# A table of net spin moment per atom, work function and density of states near the Fermi level for films that contain cobalt

Using SIESTA with RPBE, I calculated the net spin moment per atom, work function and density of states near the Fermi level of 10 films that contain cobalt, and these are the values. The calculations start from structures previously relaxed with PBEsol.

```
crystal        crystal structure                     film  net moment per atom (μB)  work function (eV)  DOS within 0.2 eV of the Fermi level (states/eV per atom)
CoIr(001)                   C2/m                    4.3 Å                      1.25               4.712                                                        1.3
CoCu5(001)                  P2/m                    6.2 Å                      0.25               4.673                                                        0.8
FeCo(010)                   Cmmm                   16.0 Å                      2.22               4.525                                                        0.8
AlFeCo2(110)                   –   8 Å, Al at the surface                      1.26               4.442                                                        0.6
CoMoSi(110)         half-Heusler                    3.9 Å                      0.00               4.293                                                        1.1
AlCo(001)                      –  12 Å, Al at the surface                      0.23               4.127                                                        0.9
CoNiPd(11-20)               P3m1                    6.5 Å                      0.99               4.125                                                        1.1
Al2Co3Ag(001)                  –  12 Å, Ag at the surface                      0.37               4.064                                                        0.9
CoNiCu(11-20)               P3m1                    6.2 Å                      0.80               4.029                                                        1.1
Co4Rh(110)                  I4/m                    4.0 Å                      1.67               3.682                                                        1.3
```

In this table I see no clear relation between the net spin moment per atom and the work function. FeCo(010) has the largest net spin moment per atom in the table (2.22 μB), and CoMoSi(110) has the smallest net spin moment per atom (0.00 μB).